## Calculated density and lattice parameter a of crystals with the Heusler structure

Calculations with VASP at the LAK level yielded the density and lattice parameter a reported below for 8 crystals with the Heusler structure. The mean atomic mass given in the table follows from the composition alone and does not depend on the calculations.

```
crystal,density (g/cm³),a (Å),mean atomic mass (u)
ZrAlNi2,6.7,6.159,58.9
TiNi2Sn,8.1,6.160,71.0
TiAlNi2,6.2,5.919,48.1
LiAl2Pd,4.9,6.107,41.8
HfAlPd2,10.3,6.469,104.6
TiVRu2,8.7,6.130,75.2
HfAlNi2,9.4,6.106,80.7
LiMg2Tl,5.1,6.974,65.0
```

The density ranges from 4.9 g/cm³ for LiAl2Pd to 10.3 g/cm³ for HfAlPd2. Across the table, the mean atomic mass generally follows the density: where the density is higher, the mean atomic mass is usually higher too.

Not all pairs follow the trend. For ZrAlNi2, the density is higher than for LiMg2Tl (6.7 g/cm³ against 5.1 g/cm³), while the mean atomic mass of ZrAlNi2 (58.9 u) is lower than that of LiMg2Tl (65.0 u). Although its atoms are heavier, LiMg2Tl is the less dense of the two because they take up more room, with a volume per atom of 21.2 Å³ against 14.6 Å³ for ZrAlNi2. Replacing one element by its heavier group neighbour raises the density at each step of the series TiAlNi2 6.2 g/cm³, ZrAlNi2 6.7 g/cm³, HfAlNi2 9.4 g/cm³.